All values below come from SevenNet-l3i5 calculations in SevenNet and give the elastic constant C12 and transverse speed of sound of 8 crystals with the zinc-blende structure.

| crystal | C12 (GPa) | transverse speed of sound (km/s) |
|---|---|---|
| GePb | 30 | 0.70 |
| AlP | 69 | 4.24 |
| MnSe | 54 | 1.13 |
| CdTe | 31 | 1.45 |
| BeSe | 60 | 3.18 |
| AlAs | 50 | 2.95 |
| InSb | 32 | 1.49 |
| SiC | 147 | 6.28 |

The transverse speed of sound ranges from 0.70 km/s for GePb to 6.28 km/s for SiC. As a rule, where the elastic constant C12 is higher, the transverse speed of sound is higher too. Not every pair follows the rule. The elastic constant C12 of MnSe is higher than that of InSb, 54 GPa against 32 GPa, yet its transverse speed of sound, 1.13 km/s, is lower than that of InSb, 1.49 km/s.